Below you will find 15 crystals that contain phosphorus. Their Debye temperature, elastic constant C13, isotopically pure lattice thermal conductivity at 300 K and bulk modulus were computed with PET-OMAD-S in UPET.

| crystal | elastic Debye temperature (K) | C13 (GPa) | lattice thermal conductivity at 300 K, single isotopes (W/(m K)) | bulk modulus (GPa) |
|---|---|---|---|---|
| BP (wurtzite) | 981.0 | 42.25 | 471.1 | 162.5 |
| AlP (wurtzite) | 502.4 | 44.19 | 73.2 | 82.3 |
| CaZn2P2 (P-3m1) | 407.2 | 39.87 | 5.8 | 72.0 |
| Al3As2P (I-4m2) | 398.6 | 55.37 | 41.0 | 72.0 |
| Al4SbAsP2 (I-42m) | 386.2 | 52.47 | 31.3 | 69.4 |
| SrZn2P2 (P-3m1) | 376.8 | 36.04 | 8.4 | 68.1 |
| Al2Ga4As3P3 (P3m1) | 365.0 | 31.86 | 29.7 | 71.2 |
| InBSbP (P3m1) | 334.6 | 34.09 | 25.3 | 73.8 |
| AlIn4P5 (R3m) | 312.9 | 39.93 | 28.9 | 68.6 |
| Ga2In5P7 (R3m) | 309.1 | 39.70 | 27.0 | 68.2 |
| Ga3In2As2P3 (R3m) | 305.4 | 35.26 | 15.6 | 65.8 |
| Ga2In4As3P3 (P3m1) | 274.2 | 34.67 | 13.2 | 61.5 |
| In4SbAsP2 (I-42m) | 240.4 | 41.65 | 13.8 | 53.6 |
| K4BeP2 (R-3m) | 200.0 | 7.22 | 1.1 | 17.9 |
| Ba2PCl (R-3m) | 199.2 | 20.11 | 1.6 | 29.3 |

BP comes out on top in isotopically pure lattice thermal conductivity at 300 K, at 471.1 W/(m K), while K4BeP2 sits at the bottom with 1.1 W/(m K). If you compare pairs of crystals, the one with the higher bulk modulus mostly also has the higher isotopically pure lattice thermal conductivity at 300 K. Compare CaZn2P2 with Ga2In5P7: CaZn2P2 has a higher bulk modulus (72.0 GPa versus 68.2 GPa), and still its isotopically pure lattice thermal conductivity at 300 K of 5.8 W/(m K) is lower than the 27.0 W/(m K) of Ga2In5P7.

Keep in mind that not every crystal listed here has necessarily been made. Some are known only from calculations, and these calculations cannot show whether they can be made.